The following table gives the mean nearest-neighbour distance and surface energy of 14 films that contain cadmium. The values are results of PET-OMat-S+D3(BJ) calculations carried out in UPET.

```
crystal,crystal structure,film,mean nearest-neighbour distance (Å),surface energy (J/m²)
HgCdTe2(100),Pmn2_1,6.9 Å,2.80,0.290
MgCdTe2(11-20),P3m1,9.1 Å,2.77,0.376
Cd6Te5Se(10-10),P31m,20.8 Å,2.75,0.332
MgZn2Cd2Te5(11-20),R3m,8.9 Å,2.68,0.383
CdS(001),rock salt,10.8 Å,2.68,0.562
Cd5Te2Se3(100),Imm2,9.0 Å,2.66,0.391
ZnCd3Te2Se2(11-20),P3m1,4.4 Å,2.60,0.295
CdSnSbP(11-20),R3m,8.7 Å,2.58,0.608
Cd4TeSeS2(010),Cm,8.6 Å,2.56,0.388
Cd4HgS5(11-20),R3m,4.2 Å,2.47,0.442
CdZnS2(11-20),P3m1,5.9 Å,2.37,0.535
Zn3CdS4(11-20),P3m1,7.8 Å,2.31,0.568
BeCdSeS(11-20),R3m,5.8 Å,2.19,0.556
CdSnO3(11-20),R-3,11.0 Å,2.09,1.351
```

The highest surface energy belongs to CdSnO3(11-20) (1.351 J/m²) and the lowest to HgCdTe2(100) (0.290 J/m²). On the whole, the surface energy is lower where the mean nearest-neighbour distance is larger. The tendency fails for CdS(001) relative to Cd4TeSeS2(010): the mean nearest-neighbour distance is larger for CdS(001) (2.68 Å, as against 2.56 Å), whereas the surface energy is higher (0.562 J/m², as against 0.388 J/m²).